### Crystals of space group Pmm2: effective hole mass and mean nearest-neighbour distance

I ran PBE calculations in CP2K 2026.2 for 7 crystals of space group Pmm2, and the table collects their effective hole mass and mean nearest-neighbour distance.

```
crystal	hole mass (mₑ)	mean nearest-neighbour distance (Å)
ZnCd3Te2SeS	0.1	2.6126
Hf3TiSe8	0.3	2.5689
Zn3CdTeSe3	0.2	2.5571
SrTiSeO2	0.3	2.2060
TaPb2BiO6	1.4	2.1026
SrZrTiPbO6	0.6	2.0774
Hf3Si2Ge2SnO16	1.6	1.8876
```

Of all entries, ZnCd3Te2SeS has the largest mean nearest-neighbour distance, at 2.6126 Å, and Hf3Si2Ge2SnO16 has the smallest, at 1.8876 Å. As a rule, the larger the mean nearest-neighbour distance, the smaller the effective hole mass, although the trend is not strict.

Hf3TiSe8 does not fit the trend. Compared with Zn3CdTeSe3, its mean nearest-neighbour distance is larger (2.5689 Å against 2.5571 Å), while its effective hole mass is larger (0.3 mₑ against 0.2 mₑ). For TaPb2BiO6 the mean nearest-neighbour distance is 2.1026 Å and for SrZrTiPbO6 it is 2.0774 Å, nearly the same, while the effective hole mass is 1.4 mₑ for TaPb2BiO6 and 0.6 mₑ for SrZrTiPbO6.